## Crystals that contain oxygen: formation energy and minimum optical phonon frequency

The table below lists the calculated formation energy and minimum optical phonon frequency of 10 crystals that contain oxygen. All values were obtained with vdW-DF in SIESTA.

| crystal | structure | formation energy (eV/atom) | min. optical phonon at Γ (cm⁻¹) |
|---|---|---|---|
| TaHgO3 | cubic perovskite | −2.2471 | −149.2 |
| TaCdO3 | cubic perovskite | −2.3171 | 67.4 |
| WMoO6 | P4mm | −2.2136 | −154.9 |
| TaZnO3 | cubic perovskite | −2.2637 | −98.4 |
| Zr3HfO8 | P-4m2 | −3.6575 | −44.4 |
| ZrPb2O4 | I4/mmm | −2.3143 | −90.0 |
| NaReO4 | I4_1/amd | −2.0888 | −57.5 |
| SrHfO3 | I4/mcm | −3.6867 | −82.3 |
| Ca2ZrO4 | I4/mmm | −3.4612 | −118.9 |
| MgTaO3 | cubic perovskite | −2.5531 | −162.3 |

For these crystals, knowing the minimum optical phonon frequency says little about the formation energy. For TaZnO3 −98.4 cm⁻¹, TaCdO3 67.4 cm⁻¹, TaHgO3 −149.2 cm⁻¹, where a single element is exchanged for heavier members of its group, the minimum optical phonon frequency shows no steady trend.

Negative entries in the phonon table are how imaginary frequencies are listed. Any such entry means that the structure, as given, is not stable.